Computed maximum zone-centre phonon frequency without LO shift and minimum optical phonon frequency of crystals of two elements

I computed maximum zone-centre phonon frequency without LO shift and minimum optical phonon frequency for 9 crystals of two elements with PET-OMat-S, using UPET. The results are in the table.

```
crystal,structure,"max. phonon at Γ, no LO shift (cm⁻¹)",min. optical phonon at Γ (cm⁻¹)
Cu8W,I4/mmm,259,-64
Pt7Si4,Imm2,392,32
Sr3As2,Fdd2,164,61
Si3Sb4,P-43m,348,71
CoRu7,Pmmm,219,84
CuS,NiAs type,252,97
TaNb,Cmmm,160,108
YB6,Pm-3m,1337,121
VC,WC type,516,509
```

The maximum zone-centre phonon frequency without LO shift and the minimum optical phonon frequency show no clear connection here. VC has the highest minimum optical phonon frequency in the table, 509 cm⁻¹. Cu8W has the lowest, -64 cm⁻¹. Negative values in the table stand for imaginary frequencies. Where one appears, I take the structure to be unstable in this form.